The table lists the mean nearest-neighbour distance, Drude plasma energy, formation energy and c-axis product of resistivity and mean free path of 8 crystals that contain ruthenium, calculated with PBE in VASP.

```
crystal	mean nearest-neighbour distance (Å)	Drude plasma energy (eV)	formation energy (eV/atom)	c-axis product of resistivity and mean free path (×10⁻¹⁶ Ω m²)
Al3Ru (P-3m1)	2.623	6.88	-0.2100	6.89
NiRu (P4/nmm)	2.551	6.77	0.1025	6.44
Ni2CuRu (P-6m2)	2.545	5.75	0.0937	7.56
Al4CuRu (I422)	2.566	5.70	-0.3199	16.58
NiPtRu2 (P-6m2)	2.595	5.61	0.1535	7.75
Ti2TaRu3 (P4/mmm)	2.684	4.07	-0.6115	15.47
NiRuSi3 (I4mm)	2.382	3.83	-0.2480	21.29
ZrRuN2 (P-6m2)	2.227	3.78	-0.1837	31.67
```

- As a tendency, crystals whose Drude plasma energy is higher have a smaller c-axis product of resistivity and mean free path.
- A counterexample is Al3Ru, whose Drude plasma energy of 6.88 eV is higher than the 6.77 eV of NiRu, while its c-axis product of resistivity and mean free path, 6.89 ×10⁻¹⁶ Ω m², is larger than the 6.44 ×10⁻¹⁶ Ω m² found for NiRu.
- No crystal in the table exceeds the Drude plasma energy of Al3Ru (6.88 eV), and none falls below that of ZrRuN2 (3.78 eV).